# Calculated maximum gap near the Fermi level and substitution energy for point defects in crystals that contain tantalum

I ran PBEsol calculations in VASP 6.6.1 for 9 point defects in crystals that contain tantalum, and the table collects the resulting maximum gap near the Fermi level and substitution energy.

| crystal | crystal structure | defect | max. gap near the Fermi level (eV) | substitution energy (eV) |
|---|---|---|---|---|
| MgTiTa2O8 | P2 | Ru-doped, cell of 24 atoms | 0.7 | 7.364 |
| TaNO | P2_1/c | P-doped, cell of 48 atoms | 1.1 | 4.579 |
| La2TaNbO8 | C2 | As-doped, cell of 24 atoms | 1.2 | 7.346 |
| Ta2O5 | Cmmm | Mo-doped, cell of 28 atoms | 1.5 | 3.600 |
| TaCu3S4 | P-43m | Ni-doped, cell of 32 atoms | 1.6 | 0.476 |
| TaVO5 | P4/nmm | Sn-doped, cell of 28 atoms | 2.1 | 5.524 |
| YTaO4 | P2_1 | N-doped, cell of 24 atoms | 2.2 | 5.089 |
| Li7TaO6 | R3 | S-doped, cell of 56 atoms | 3.7 | 3.315 |
| Ba4Ta2O9 | P6_3/m | Sr-doped, cell of 30 atoms | 4.1 | −0.752 |

If you compare maximum gaps near the Fermi level and substitution energies, the crystals with the larger maximum gaps near the Fermi level mostly have the lower substitution energies. Sn-doped TaVO5 goes against this. Its maximum gap near the Fermi level is larger than that of P-doped TaNO (2.1 eV against 1.1 eV), yet its substitution energy is higher (5.524 eV against 4.579 eV). At the top end of the maximum gap near the Fermi level column sits Sr-doped Ba4Ta2O9 with 4.1 eV. At the bottom end sits Ru-doped MgTiTa2O8 with 0.7 eV. All defects here are neutral. Their energies refer to atoms exchanged with the pure elements.